This table gives calculated values, not measured ones: the density, effective hole mass and volume per atom of 11 crystals of space group C2/m, obtained with PBE in VASP 6.6.1.

```
crystal,density (g/cm³),hole mass (mₑ),volume per atom (Å³)
CaMg2AsN,2.720,0.31,21.688
Mg3SbAs,3.696,0.15,24.226
YAl5N6,4.427,0.51,9.623
Al2Ga2SnO8,4.950,2.93,11.356
YSc6InN8,4.998,0.39,12.158
CaMnTe2,5.096,0.39,28.530
Ga4SnO8,5.557,2.96,12.082
LuAlSe3,5.938,0.37,24.545
WPb2O5,7.485,2.38,18.808
ScBiN2,8.145,0.41,14.370
Bi4PBrO4,8.443,0.56,19.880
```

Of all entries, CaMnTe2 reaches the largest volume per atom (28.530 Å³), while YAl5N6 shows the smallest (9.623 Å³). Ranking the crystals by effective hole mass and by volume per atom gives broadly opposite orders, with a larger effective hole mass usually meaning a smaller volume per atom. The tendency does not hold between Bi4PBrO4 and YSc6InN8: the effective hole mass is 0.56 mₑ for Bi4PBrO4 and 0.39 mₑ for YSc6InN8, but the volume per atom is 19.880 Å³ for Bi4PBrO4 and 12.158 Å³ for YSc6InN8, so Bi4PBrO4 has the larger volume per atom. The comparison of CaMnTe2 with CaMg2AsN gives another counterexample. Although CaMnTe2 has the larger effective hole mass of the two (0.39 mₑ against 0.31 mₑ), its volume per atom is larger than that of CaMg2AsN, at 28.530 Å³ against 21.688 Å³.

With PBE, calculated volumes are usually a little too large, so the densities are a little too low.